# Computed values of density of states near the Fermi level, maximum zone-centre phonon frequency without LO shift and Fermi velocity for crystals that contain thorium

Every value in the table below is a calculated one: VASP 6.6.1 was used with PBEsol to obtain the density of states near the Fermi level, maximum zone-centre phonon frequency without LO shift and Fermi velocity of 8 crystals that contain thorium.

<table>
<tr><th>crystal</th><th>DOS within 0.2 eV of the Fermi level (states/eV per atom)</th><th>max. phonon at Γ, no LO shift (cm⁻¹)</th><th>mean Fermi velocity (×10⁵ m/s)</th></tr>
<tr><td>ThGa2 (P6/mmm)</td><td>0.231</td><td>266.35</td><td>4.608</td></tr>
<tr><td>ThSi (P6_3/mmc)</td><td>0.401</td><td>259.73</td><td>2.762</td></tr>
<tr><td>ThN (rock salt)</td><td>0.465</td><td>370.74</td><td>7.414</td></tr>
<tr><td>ThPt3 (Cu3Au type)</td><td>0.553</td><td>148.60</td><td>2.033</td></tr>
<tr><td>ThCu2 (P6/mmm)</td><td>0.687</td><td>195.97</td><td>4.190</td></tr>
<tr><td>ThY (CsCl type)</td><td>1.546</td><td>131.90</td><td>3.533</td></tr>
<tr><td>ThSn (CsCl type)</td><td>1.647</td><td>116.59</td><td>3.636</td></tr>
<tr><td>ThLa (CsCl type)</td><td>2.036</td><td>83.92</td><td>3.619</td></tr>
</table>

As a rule, though not without exceptions, the crystals whose maximum zone-centre phonon frequency without LO shift is higher have a lower density of states near the Fermi level. ThN and ThGa2 are an example that does not fit. Although the maximum zone-centre phonon frequency without LO shift of ThN is higher (370.74 cm⁻¹, versus 266.35 cm⁻¹ for ThGa2), its density of states near the Fermi level is higher (0.465 states/eV per atom, versus 0.231 states/eV per atom). Of all the crystals in the table, ThLa has the highest density of states near the Fermi level, at 2.036 states/eV per atom, and ThGa2 the lowest density of states near the Fermi level, at 0.231 states/eV per atom.